## Computed mean nearest-neighbour distance and shear modulus for crystals of space group P3m1

The table lists the mean nearest-neighbour distance and shear modulus of 20 crystals of space group P3m1, calculated with LDA in VASP. The mean atomic mass column derives from the formula of each crystal, not from the calculations.

| crystal | mean atomic mass (u) | mean nearest-neighbour distance (Å) | shear modulus (GPa) |
|---|---|---|---|
| Si7PbC8 | 31 | 1.89 | 158.2 |
| AlGa2N3 | 35 | 1.91 | 114.9 |
| B6Sb5As | 62 | 2.20 | 92.4 |
| Ga2InN3 | 49 | 1.97 | 83.1 |
| Co2NiGe2 | 64 | 2.31 | 76.9 |
| ScGaN2 | 36 | 1.97 | 59.6 |
| Al2PN | 25 | 2.01 | 57.9 |
| Al2GaInP4 | 45 | 2.37 | 43.1 |
| Ga3As2N | 62 | 2.18 | 41.3 |
| Al2GaSbP2 | 51 | 2.39 | 37.9 |
| LaLuO3 | 72 | 2.24 | 36.4 |
| Al2InAs3 | 66 | 2.47 | 35.7 |
| In3AsP2 | 80 | 2.54 | 31.9 |
| Pb3TeSeS | 143 | 3.01 | 31.3 |
| Zn2CdS3 | 57 | 2.33 | 27.9 |
| Zn2CdSe3 | 80 | 2.44 | 24.1 |
| Zn2CdTe3 | 104 | 2.63 | 21.1 |
| MgZnSe2 | 62 | 2.45 | 20.2 |
| MgCdSe2 | 74 | 2.57 | 15.1 |
| MgHgSe2 | 96 | 2.58 | 14.0 |

The table shows a tendency for the shear modulus to decrease as the mean nearest-neighbour distance increases. Counter to this tendency, the shear modulus of Pb3TeSeS (31.3 GPa) is higher than that of MgZnSe2 (20.2 GPa), even though the mean nearest-neighbour distance of Pb3TeSeS is larger (3.01 Å vs 2.45 Å).

Another exception involves B6Sb5As and ScGaN2. The mean nearest-neighbour distance of B6Sb5As is larger than that of ScGaN2, at 2.20 Å versus 1.97 Å, but its shear modulus of 92.4 GPa is higher than the 59.6 GPa of ScGaN2. The 3 crystals that contain magnesium have a mean shear modulus of 16.4 GPa, the others a mean of 57.3 GPa.

Calculations of this kind do not show whether all of these crystals can be made, and some of them exist only on paper.